The table below lists the lattice parameter a and minimum optical phonon frequency of 9 crystals of space group F-43m that contain silver, all calculated with EAM in LAMMPS.

| crystal | a (Å) | min. optical phonon at Γ (cm⁻¹) |
|---|---|---|
| NiCu2Ag | 6.0029 | 158.6 |
| AlNiCuAg | 6.1200 | 140.6 |
| AlCu2Ag | 6.1530 | 135.1 |
| AlCuAgPt | 6.1811 | 113.3 |
| NiAgAu2 | 6.3087 | 103.7 |
| AgAu2Pd | 6.4207 | 98.0 |
| FeCoAgPb | 6.4935 | 124.8 |
| TiCu4Ag | 6.9289 | 57.0 |
| ZrAg5 | 7.5948 | -31.8 |

The lattice parameter a ranges from 6.0029 Å for NiCu2Ag up to 7.5948 Å for ZrAg5. Crystals with a larger lattice parameter a mostly show a lower minimum optical phonon frequency, with some exceptions. One exception is FeCoAgPb against NiAgAu2: FeCoAgPb has the larger lattice parameter a (6.4935 Å against 6.3087 Å), yet its minimum optical phonon frequency is higher, at 124.8 cm⁻¹ compared with 103.7 cm⁻¹. Of the crystals in the table, 3 contain nickel. Their mean lattice parameter a is 6.1439 Å, while that of the others is 6.6287 Å.

In the table below, any negative phonon frequency should be read as an imaginary one. Such a mode shows that the structure is not stable as it stands.